**Calculated Debye temperature and Young's modulus of crystals of space group P1**

For 10 crystals of space group P1, the Debye temperature and Young's modulus were obtained from PET-MAD-S 1.6 calculations in UPET and are collected in the following table.

| crystal | elastic Debye temperature (K) | Young's modulus (GPa) |
|---|---|---|
| Nb2AsP | 465.1 | 235 |
| Al7GaP4N4 | 671.5 | 191 |
| ScGa4In3N8 | 484.0 | 189 |
| Al5Ga3P4N4 | 604.4 | 184 |
| Ga3In2AsN4 | 443.1 | 176 |
| AlIn5SbAs3P2 | 258.1 | 72 |
| Mg4Ga2Ag2Se3S5 | 259.1 | 50 |
| Si3SnSe7S | 213.1 | 37 |
| Li2AsPSe4 | 223.1 | 36 |
| SiSn3Se7S | 164.2 | 27 |

Crystals with a higher Young's modulus tend to have a higher Debye temperature as well. This tendency does not hold for Nb2AsP and Al5Ga3P4N4. Although Nb2AsP has the higher Young's modulus of the two (235 GPa against 184 GPa), its Debye temperature, 465.1 K, is lower than that of Al5Ga3P4N4, 604.4 K. The lowest Young's modulus is obtained for SiSn3Se7S, with 27 GPa, and the highest for Nb2AsP, with 235 GPa. When the crystals are grouped, the 4 that contain selenium show a mean Young's modulus of 38 GPa, while the remainder show 174 GPa.